Table of density, band gap and lattice parameter a for crystals with the rock-salt structure that contain lead

The density, band gap and lattice parameter a given here for 6 crystals with the rock-salt structure that contain lead come from PBE calculations in VASP.

```
crystal  density (g/cm³)  band gap (eV)  a (Å)
WPb                 14.2            0.0   5.67
TaPb                13.4            0.0   5.77
PbB                 10.0            0.0   5.25
PbO                 10.2            0.4   5.26
PbS                  7.3            0.5   6.01
PbTe                 7.9            0.8   6.57
```

As a rule, the density is lower where the band gap is larger. PbO is an exception: its band gap is larger than that of PbB (0.4 eV against 0.0 eV), yet its density is higher (10.2 g/cm³ against 10.0 g/cm³). The highest density belongs to WPb (14.2 g/cm³), the lowest density to PbS (7.3 g/cm³).